Results for crystals of space group Pm: band gap and effective electron mass

The table lists band gap and effective electron mass for 8 crystals of space group Pm, calculated with PBE in Quantum ESPRESSO. The mean atomic mass needs no calculation, since the formula already fixes it.

| crystal | mean atomic mass (u) | band gap (eV) | electron mass (mₑ) |
|---|---|---|---|
| Hg5PbS6 | 116.88 | 0.3 | 0.22 |
| Si2GePbO8 | 38.67 | 0.8 | 0.32 |
| MgZn2CdTe4 | 97.23 | 1.2 | 0.10 |
| Mg2Zn3CdO6 | 37.76 | 1.2 | 0.21 |
| HfSi2GeO8 | 36.27 | 2.0 | 0.52 |
| Ga3AlN4 | 36.52 | 2.2 | 0.20 |
| BaCa7Zn4S12 | 44.34 | 2.3 | 0.53 |
| Li8H6BrClO6 | 12.41 | 4.6 | 0.58 |

The mean atomic mass and the band gap tend to move in opposite directions: a higher mean atomic mass usually comes with a smaller band gap. Compare BaCa7Zn4S12 with Mg2Zn3CdO6. With 44.34 u, BaCa7Zn4S12 has a higher mean atomic mass than Mg2Zn3CdO6 (37.76 u), and still its band gap of 2.3 eV is larger than that of Mg2Zn3CdO6, which is 1.2 eV. The band gap ranges from 0.3 eV for Hg5PbS6 up to 4.6 eV for Li8H6BrClO6.

Band gaps from PBE generally fall below measured band gaps.